# Table of volume per atom and transverse speed of sound for crystals of space group Fm-3m that contain bromine

For 8 crystals of space group Fm-3m that contain bromine we give the volume per atom and transverse speed of sound. All values were computed with MACE-MPA-0 using MACE.

```
crystal    volume per atom (Å³)  transverse speed of sound (km/s)
NaSr2BrO6                 12.81                               3.2
Ba2LiBrO6                 13.59                               2.8
Ba2NaBrO6                 14.28                               2.7
KBa2BrO6                  15.46                               2.6
Rb2PtBr6                  35.76                               1.2
Rb2SeBr6                  35.91                               1.1
Rb2SnBr6                  37.44                               1.2
Rb2TeBr6                  38.40                               1.1
```

The extremes of volume per atom are Rb2TeBr6 with 38.40 Å³ and NaSr2BrO6 with 12.81 Å³. The transverse speed of sound tends to fall as the volume per atom rises.

Compare Rb2SnBr6 with Rb2SeBr6: the volume per atom is 37.44 Å³ and 35.91 Å³ respectively, so Rb2SnBr6 has the larger volume per atom, yet its transverse speed of sound is higher (1.2 km/s against 1.1 km/s). Crystals that contain oxygen (4 of them) have an average volume per atom of 14.04 Å³, and the others one of 36.88 Å³.